The table below holds calculated values of ionisation energy, electron affinity and minimum direct gap for 15 sheets that contain oxygen. All of them come from LDA runs in Quantum ESPRESSO. We take the crystal structures from an earlier relaxation with PBE+D3(BJ).

```
crystal           form  ionisation energy (eV)  electron affinity (eV)  minimum direct gap (eV)
LiIO4         5 layers                   8.865                   7.204                    1.698
NiPtO4        2 layers                   7.599                   7.109                    0.492
Ge2CO2    single layer                   7.900                   6.341                    1.559
PtO2          5 layers                   7.246                   5.976                    1.831
WMoO4     single layer                   6.913                   5.767                    1.698
HgSO4         2 layers                   7.493                   5.765                    1.886
AsPO4         3 layers                   8.958                   4.995                    4.073
NbIBrO        2 layers                   5.497                   4.798                    0.703
NbI2O         2 layers                   5.433                   4.762                    0.675
Sb2S2O    single layer                   4.726                   4.468                    0.293
CdPb3O4       2 layers                   4.323                   2.990                    1.539
PbO           4 layers                   4.999                   2.950                    2.267
AlClO     single layer                   8.011                   2.341                    5.933
CaCdH4O4      3 layers                   4.788                   2.230                    2.645
Mg4H2O5       2 layers                   3.852                   1.164                    2.688
```

Mg4H2O5 shows the lowest ionisation energy, 3.852 eV, and AsPO4 the highest, 8.958 eV. A larger electron affinity tends to go with a higher ionisation energy. Compare WMoO4 with AlClO: WMoO4 has the larger electron affinity (5.767 eV versus 2.341 eV) but the lower ionisation energy (6.913 eV versus 8.011 eV).